Density and volume per atom of elemental crystals from calculation

This table gives the density and volume per atom of 19 elemental crystals. Every value was computed with LDA using VASP.

```json
[
  {"crystal": "Be", "structure": "Pm-3n", "density (g/cm³)": 1.9, "volume per atom (Å³)": 7.72},
  {"crystal": "Be", "structure": "P4/mmm", "density (g/cm³)": 1.4, "volume per atom (Å³)": 10.41},
  {"crystal": "Cu", "structure": "P6/mmm", "density (g/cm³)": 9.5, "volume per atom (Å³)": 11.13},
  {"crystal": "Ru", "structure": "hcp", "density (g/cm³)": 12.8, "volume per atom (Å³)": 13.12},
  {"crystal": "Tc", "structure": "P6_3/mmc", "density (g/cm³)": 11.7, "volume per atom (Å³)": 13.79},
  {"crystal": "Si", "structure": "Cmmm", "density (g/cm³)": 3.2, "volume per atom (Å³)": 14.60},
  {"crystal": "Al", "structure": "fcc", "density (g/cm³)": 2.8, "volume per atom (Å³)": 15.81},
  {"crystal": "Ti", "structure": "I4_1/amd", "density (g/cm³)": 5.0, "volume per atom (Å³)": 15.96},
  {"crystal": "Ga", "structure": "P2_1/m", "density (g/cm³)": 6.7, "volume per atom (Å³)": 17.40},
  {"crystal": "Nb", "structure": "Fddd", "density (g/cm³)": 8.8, "volume per atom (Å³)": 17.46},
  {"crystal": "Ru", "structure": "diamond", "density (g/cm³)": 8.7, "volume per atom (Å³)": 19.29},
  {"crystal": "Ge", "structure": "P4_32_12", "density (g/cm³)": 6.1, "volume per atom (Å³)": 19.93},
  {"crystal": "Hf", "structure": "fcc", "density (g/cm³)": 14.2, "volume per atom (Å³)": 20.80},
  {"crystal": "Ge", "structure": "R-3m", "density (g/cm³)": 5.4, "volume per atom (Å³)": 22.14},
  {"crystal": "Sc", "structure": "hcp", "density (g/cm³)": 3.3, "volume per atom (Å³)": 22.54},
  {"crystal": "Br", "structure": "Pm-3m", "density (g/cm³)": 5.0, "volume per atom (Å³)": 26.65},
  {"crystal": "Gd", "structure": "fcc", "density (g/cm³)": 9.1, "volume per atom (Å³)": 28.61},
  {"crystal": "Na", "structure": "hcp", "density (g/cm³)": 1.1, "volume per atom (Å³)": 33.33},
  {"crystal": "Ca", "structure": "P6_3/mmc", "density (g/cm³)": 1.7, "volume per atom (Å³)": 38.23}
]
```

Hf has the highest density in the table, at 14.2 g/cm³, and Na the lowest, at 1.1 g/cm³. In this set, knowing the volume per atom of a crystal says little about its density. In g/cm³, density equals 1.6605 times the mean atomic mass in u divided by the volume per atom in Å³. LDA usually gives volumes slightly smaller than measured, and so densities slightly too high.